A table of bulk modulus and formation energy for crystals that contain silicon

The table below lists the bulk modulus and formation energy of 12 crystals that contain silicon. All values were calculated with PET-OMat-S in UPET.

```
crystal	structure	bulk modulus (GPa)	formation energy (eV/atom)
MoSiC2	P6_3mc	199	0.26
Si5Ge2C3	I-4m2	127	0.19
MoSi2C3	P6_3mc	203	0.10
Fe6Si2GeSn3	P-6m2	115	-0.06
W4MoSi7Ge3	Cm	197	-0.22
NiPd2WSi2	P3m1	181	-0.22
NiPdIrRuSi8	P2/m	152	-0.35
CoNiSiGe	Pmn2_1	161	-0.37
TiTaSi2	Pmmm	155	-0.38
Ni3Pt3Si2	Pmmm	221	-0.41
Ni4Si3Ge	Pm	156	-0.42
TiVSi2	Immm	149	-0.42
```

In this table, the bulk modulus and the formation energy do not seem to be related in any clear way. The bulk modulus spans a range from 115 GPa for Fe6Si2GeSn3 up to 221 GPa for Ni3Pt3Si2. These are the lowest and highest values in the table. MoSiC2 and W4MoSi7Ge3 have nearly the same bulk modulus, 199 GPa and 197 GPa, but their formation energy differs clearly: 0.26 eV/atom against -0.22 eV/atom.